# Mean nearest-neighbour distance and effective hole mass in sheets that contain selenium

The mean nearest-neighbour distance and effective hole mass of 10 sheets that contain selenium were calculated with LDA, using SIESTA, and are collected in the table.

```
crystal             form  mean nearest-neighbour distance (Å)  hole mass (mₑ)
GeSn2Se3S3  single layer                               2.5489           0.544
ZrPtSe2S2   single layer                               2.4606           0.679
In2SeS          2 layers                               2.5785           1.773
ZrSeS       single layer                               2.5968           0.180
Hf3TeSeS4   single layer                               2.5529           0.206
HfPtSe3S        2 layers                               2.4848           0.553
Zr3TeSeS4   single layer                               2.5802           0.205
MoSe2           3 layers                               2.5277           0.913
Al2SeS      single layer                               2.3748           3.098
AlSe        single layer                               2.4511           0.728
```

The mean nearest-neighbour distance ranges from 2.3748 Å for Al2SeS to 2.5968 Å for ZrSeS. For the majority of entries, a larger mean nearest-neighbour distance is accompanied by a smaller effective hole mass. In2SeS and HfPtSe3S run counter to this trend. The mean nearest-neighbour distance is 2.5785 Å for In2SeS and 2.4848 Å for HfPtSe3S, whereas the effective hole mass is 1.773 mₑ and 0.553 mₑ, so that the effective hole mass of In2SeS is larger despite its larger mean nearest-neighbour distance. With almost equal mean nearest-neighbour distance, 2.5785 Å for In2SeS and 2.5802 Å for Zr3TeSeS4, the two crystals still differ markedly in effective hole mass, at 1.773 mₑ and 0.205 mₑ.